The table below lists extinction coefficient at 589 nm and density of states near the Fermi level for 8 crystals of two elements. All values are calculated, using rev-vdW-DF2 in VASP.

| crystal | structure | extinction coefficient at 589 nm | DOS within 0.2 eV of the Fermi level (states/eV per atom) |
|---|---|---|---|
| Se2C | CdI2 type | 3.5 | 0.6 |
| Se2C | P6_3/mmc | 2.6 | 0.6 |
| TaS2 | R-3m | 1.6 | 0.5 |
| SiTe2 | CdI2 type | 1.5 | 0.5 |
| SnS2 | P6_3/mmc | 1.3 | 0.2 |
| TiS2 | P6_3/mmc | 1.0 | 0.4 |
| ZrS2 | P6_3/mmc | 1.0 | 0.2 |
| GeH4 | Pmma | 0.7 | 0.1 |

If you sort by extinction coefficient at 589 nm, the density of states near the Fermi level mostly rises along with it. A higher extinction coefficient at 589 nm tends to mean a higher density of states near the Fermi level. Compare SnS2 with TiS2. SnS2 has a higher extinction coefficient at 589 nm (1.3 against 1.0). Its density of states near the Fermi level, though, is lower: 0.2 states/eV per atom against 0.4 states/eV per atom.